### Calculated maximum shift of a host atom, maximum gap near the Fermi level and outward shift of the neighbours of point defects in crystals that contain phosphorus

Calculated maximum shift of a host atom, maximum gap near the Fermi level and outward shift of the neighbours for 13 point defects in crystals that contain phosphorus are given in the table. The calculations used PBEsol as implemented in the unnamed code.

```json
[
  {"crystal": "PH4F", "crystal structure": "P6_3mc", "defect": "H vacancy (next to 1 P), cell of 35 atoms", "max. shift of a host atom (Å)": 0.3, "max. gap near the Fermi level (eV)": 2.8, "mean outward shift of neighbours (Å)": -0.07},
  {"crystal": "Al5GaP6", "crystal structure": "Cm", "defect": "Ga-on-Al antisite (site 3 of 5), cell of 48 atoms", "max. shift of a host atom (Å)": 0.0, "max. gap near the Fermi level (eV)": 1.5, "mean outward shift of neighbours (Å)": 0.00},
  {"crystal": "AlGaInP3", "crystal structure": "C2", "defect": "Ga-on-Al antisite (site 1 of 2), cell of 36 atoms", "max. shift of a host atom (Å)": 0.0, "max. gap near the Fermi level (eV)": 1.4, "mean outward shift of neighbours (Å)": 0.00},
  {"crystal": "Al2Ga3InAs4P2", "crystal structure": "P1", "defect": "P-on-As antisite (site 4 of 8), cell of 24 atoms", "max. shift of a host atom (Å)": 0.1, "max. gap near the Fermi level (eV)": 1.0, "mean outward shift of neighbours (Å)": -0.06},
  {"crystal": "AlGa2InP4", "crystal structure": "R3m", "defect": "Al-on-Ga antisite (site 3 of 4), cell of 48 atoms", "max. shift of a host atom (Å)": 0.0, "max. gap near the Fermi level (eV)": 1.0, "mean outward shift of neighbours (Å)": 0.00},
  {"crystal": "Ga3In4AsP6", "crystal structure": "Cm", "defect": "In vacancy (site 2 of 4), cell of 27 atoms", "max. shift of a host atom (Å)": 0.3, "max. gap near the Fermi level (eV)": 0.7, "mean outward shift of neighbours (Å)": -0.26},
  {"crystal": "Cd2PCl", "crystal structure": "R3m", "defect": "Cd-on-P antisite, cell of 28 atoms", "max. shift of a host atom (Å)": 0.9, "max. gap near the Fermi level (eV)": 0.6, "mean outward shift of neighbours (Å)": -0.11},
  {"crystal": "GaIn3P4", "crystal structure": "Cm", "defect": "In vacancy (site 2 of 3), cell of 31 atoms", "max. shift of a host atom (Å)": 0.4, "max. gap near the Fermi level (eV)": 0.6, "mean outward shift of neighbours (Å)": -0.33},
  {"crystal": "Ga5AsP4", "crystal structure": "Cm", "defect": "P vacancy (site 4 of 4), cell of 29 atoms", "max. shift of a host atom (Å)": 0.5, "max. gap near the Fermi level (eV)": 0.6, "mean outward shift of neighbours (Å)": -0.19},
  {"crystal": "Ga3As2P", "crystal structure": "Imm2", "defect": "As-on-Ga antisite (next to 2 As and 2 P), cell of 30 atoms", "max. shift of a host atom (Å)": 0.2, "max. gap near the Fermi level (eV)": 0.6, "mean outward shift of neighbours (Å)": 0.13},
  {"crystal": "Ga2AsP", "crystal structure": "P-4m2", "defect": "P vacancy, cell of 31 atoms", "max. shift of a host atom (Å)": 0.2, "max. gap near the Fermi level (eV)": 0.5, "mean outward shift of neighbours (Å)": -0.21},
  {"crystal": "Al6Sb3AsP2", "crystal structure": "Pmm2", "defect": "Al vacancy (site 6 of 6), cell of 47 atoms", "max. shift of a host atom (Å)": 0.5, "max. gap near the Fermi level (eV)": 0.3, "mean outward shift of neighbours (Å)": -0.26},
  {"crystal": "Al2In3As2P3", "crystal structure": "R3m", "defect": "In vacancy (site 2 of 3), cell of 29 atoms", "max. shift of a host atom (Å)": 0.5, "max. gap near the Fermi level (eV)": 0.3, "mean outward shift of neighbours (Å)": -0.41}
]
```

Of the crystals listed, the As-on-Ga antisite in Ga3As2P has the largest outward shift of the neighbours, at 0.13 Å, while the In vacancy in Al2In3As2P3 has the smallest, at -0.41 Å. There is a general tendency for the outward shift of the neighbours to be smaller in crystals whose maximum shift of a host atom is larger, with some departures. One departure from the trend: the Cd-on-P antisite in Cd2PCl has a larger maximum shift of a host atom than the In vacancy in GaIn3P4 (0.9 Å versus 0.4 Å), while its outward shift of the neighbours is larger (-0.11 Å versus -0.33 Å). The P vacancy in Ga5AsP4 and the In vacancy in Ga3In4AsP6 do not follow the tendency either. For the P vacancy in Ga5AsP4 the maximum shift of a host atom is larger (0.5 Å, as opposed to 0.3 Å for the In vacancy in Ga3In4AsP6), whereas its outward shift of the neighbours is larger, -0.19 Å compared with -0.26 Å.